VASP 6.6.1 was used to calculate formation energy, elastic constant C13 and Young's modulus at the PBEsol level for 8 crystals of three elements, and the table reports the values obtained.

```
crystal   structure  formation energy (eV/atom)  C13 (GPa)  Young's modulus (GPa)
Ta5NbN6       P-62m                      -1.367     176.52                  489.0
Zr2Hf3N5     I4/mmm                      -1.979     115.26                  413.8
Ti2IrSi2     P4/mbm                      -0.966     109.05                  308.3
Al2CO         I-42d                      -1.275     121.38                  201.2
GaSbP6          R3m                      -0.021      34.49                   77.5
PdPtTe2       P-3m1                      -0.310      95.27                   63.8
Mg4HgS5         R3m                      -1.162      42.02                   47.3
Mg2SeS        P-4m2                      -1.307      46.96                   44.8
```

The highest elastic constant C13 in the table belongs to Ta5NbN6 (176.52 GPa), the lowest to GaSbP6 (34.49 GPa). Crystals with a higher elastic constant C13 mostly have a higher Young's modulus as well. The tendency does not hold for Mg2SeS compared with GaSbP6. Although the elastic constant C13 of Mg2SeS is higher (46.96 GPa against 34.49 GPa), its Young's modulus, 44.8 GPa, is lower than the 77.5 GPa of GaSbP6.